### Lattice parameter c and density for a set of crystals of space group P2_1 that contain sulfur

The lattice parameter c and density given here for 9 crystals of space group P2_1 that contain sulfur are calculated values, obtained with PET-OMat-S in UPET.

```
crystal      c (Å)  density (g/cm³)
Na5AlSe2S2  7.9036             2.46
Na5YSe2S2   8.1196             2.69
Na5InSe2S2  8.0005             2.92
LiAgGeS3    6.8922             3.60
Ni2TeCS2    5.9471             5.67
Co2GeSeS2   5.6145             6.30
Pd2TeS3     6.2272             6.34
Co2SbAsS2   5.7219             6.72
CoAuAs2S2   5.9754             7.54
```

With 8.1196 Å, the lattice parameter c of Na5YSe2S2 is the largest in the table. That of Co2GeSeS2, 5.6145 Å, is the smallest. As a rule, crystals whose lattice parameter c is larger have a lower density. One departure is seen for CoAuAs2S2, whose lattice parameter c of 5.9754 Å is larger than the 5.6145 Å of Co2GeSeS2, while its density of 7.54 g/cm³ is higher than the 6.30 g/cm³ of Co2GeSeS2. Pd2TeS3 and Ni2TeCS2 constitute a further case that runs counter to the tendency. The lattice parameter c is larger for Pd2TeS3, at 6.2272 Å versus 5.9471 Å, whereas the density is higher for Pd2TeS3 (6.34 g/cm³) than for Ni2TeCS2 (5.67 g/cm³). Averaged over the 3 crystals that contain sodium, the lattice parameter c is 8.0079 Å, compared with 6.0630 Å for the rest of the table.